Comparing mean nearest-neighbour distance, ionisation energy, band gap and electron affinity across films that contain antimony

The table lists 14 films that contain antimony together with their mean nearest-neighbour distance, ionisation energy, band gap and electron affinity. All values were calculated with r2SCAN in VASP.

```
crystal          crystal structure    film  mean nearest-neighbour distance (Å)  ionisation energy (eV)  band gap (eV)  electron affinity (eV)
BSbO4(100)                     I-4  12.0 Å                                 1.52                    6.73          2.907                    3.82
PbSbAsO6(11-20)               P312   5.2 Å                                 1.86                    6.91          3.523                    3.39
MgSb2O6(100)              P4_2/mnm   7.0 Å                                 1.95                    8.56          2.333                    6.22
Ga2InSbAs2(100)               Imm2   6.3 Å                                 2.51                    4.98          0.460                    4.52
Ga3Sb2As(100)                I-4m2   8.5 Å                                 2.55                    4.77          0.689                    4.08
GaIn2SbAs2(010)               Imm2   6.4 Å                                 2.57                    4.69          0.478                    4.21
In5Sb3P2(100)                 Imm2   4.4 Å                                 2.59                    5.22          1.637                    3.59
AlIn2SbAs2(010)               Imm2   8.6 Å                                 2.60                    4.89          0.999                    3.89
CaCuSb(11-20)             P6_3/mmc   4.4 Å                                 2.64                    4.27          1.325                    2.95
GaIn2Sb2As(010)               Imm2   6.6 Å                                 2.67                    4.76          0.163                    4.60
In2SbAs(11-20)                 R3m   6.7 Å                                 2.69                    4.96          0.553                    4.41
AlIn2Sb3(100)                I-4m2   6.8 Å                                 2.76                    4.87          0.335                    4.54
GeSnSb2Te5(010)                 Cm  12.4 Å                                 2.81                    4.63          0.635                    3.99
Sn2SbBr(11-20)               P-6m2   4.3 Å                                 2.91                    4.72          0.561                    4.16
```

MgSb2O6(100) has the highest ionisation energy in the table, 8.56 eV. At the other end, CaCuSb(11-20) has the lowest ionisation energy, 4.27 eV. The mean nearest-neighbour distance and the ionisation energy tend to move in opposite directions. A crystal with a larger mean nearest-neighbour distance usually has a lower ionisation energy. Not every pair fits. Compare In2SbAs(11-20) (mean nearest-neighbour distance 2.69 Å, ionisation energy 4.96 eV) with GaIn2SbAs2(010) (mean nearest-neighbour distance 2.57 Å, ionisation energy 4.69 eV). The mean nearest-neighbour distance is larger for In2SbAs(11-20), and yet the ionisation energy is higher. It helps to look at a subset. Among the crystals, 3 contain oxygen. Their mean ionisation energy is 7.40 eV, against 4.80 eV for the remaining ones.